Calculated ionisation energy, electron affinity and band gap for films with (010) faces that contain nitrogen

We ran PBE calculations in GPAW for 11 films with (010) faces that contain nitrogen. The table shows the resulting ionisation energy, electron affinity and band gap. All calculations start from structures relaxed with PBEsol.

```json
[
  {"crystal": "ScGaIn2N4(010)", "crystal structure": "–", "film": "9 Å, Ga at the surface", "ionisation energy (eV)": 4.614, "electron affinity (eV)": 4.312, "band gap (eV)": 0.302},
  {"crystal": "Si2GeN4(010)", "crystal structure": "P2_1/m", "film": "4.5 Å", "ionisation energy (eV)": 5.896, "electron affinity (eV)": 5.167, "band gap (eV)": 0.729},
  {"crystal": "ScAlIn2N4(010)", "crystal structure": "–", "film": "9 Å, Al at the surface", "ionisation energy (eV)": 4.709, "electron affinity (eV)": 3.901, "band gap (eV)": 0.807},
  {"crystal": "ScAl2InN4(010)", "crystal structure": "–", "film": "12 Å, Sc at the surface", "ionisation energy (eV)": 3.561, "electron affinity (eV)": 2.319, "band gap (eV)": 1.241},
  {"crystal": "Sc2GaN3(010)", "crystal structure": "Immm", "film": "4.5 Å", "ionisation energy (eV)": 3.919, "electron affinity (eV)": 2.555, "band gap (eV)": 1.363},
  {"crystal": "YScIn2N4(010)", "crystal structure": "–", "film": "9 Å, Y at the surface", "ionisation energy (eV)": 3.434, "electron affinity (eV)": 2.047, "band gap (eV)": 1.387},
  {"crystal": "Sc2Al4Ga3N9(010)", "crystal structure": "–", "film": "14 Å, Sc at the surface", "ionisation energy (eV)": 3.368, "electron affinity (eV)": 1.948, "band gap (eV)": 1.420},
  {"crystal": "ScInN2(010)", "crystal structure": "–", "film": "9 Å, Sc at the surface", "ionisation energy (eV)": 4.101, "electron affinity (eV)": 2.671, "band gap (eV)": 1.430},
  {"crystal": "AlBN2(010)", "crystal structure": "Pmc2_1", "film": "15.0 Å", "ionisation energy (eV)": 5.230, "electron affinity (eV)": 3.132, "band gap (eV)": 2.098},
  {"crystal": "Zn2NCl(010)", "crystal structure": "Pna2_1", "film": "10.9 Å", "ionisation energy (eV)": 6.268, "electron affinity (eV)": 4.094, "band gap (eV)": 2.174},
  {"crystal": "CaMgC2N4(010)", "crystal structure": "C2/m", "film": "5.2 Å", "ionisation energy (eV)": 4.410, "electron affinity (eV)": 1.714, "band gap (eV)": 2.696}
]
```

- Of all entries, Zn2NCl(010) has the highest ionisation energy, 6.268 eV. Sc2Al4Ga3N9(010) has the lowest one, 3.368 eV.
- In this table, ionisation energy and electron affinity tend to rise together.
- Compare CaMgC2N4(010) (ionisation energy 4.410 eV, electron affinity 1.714 eV) with ScAl2InN4(010) (ionisation energy 3.561 eV, electron affinity 2.319 eV). Here the crystal with the higher ionisation energy has the smaller electron affinity.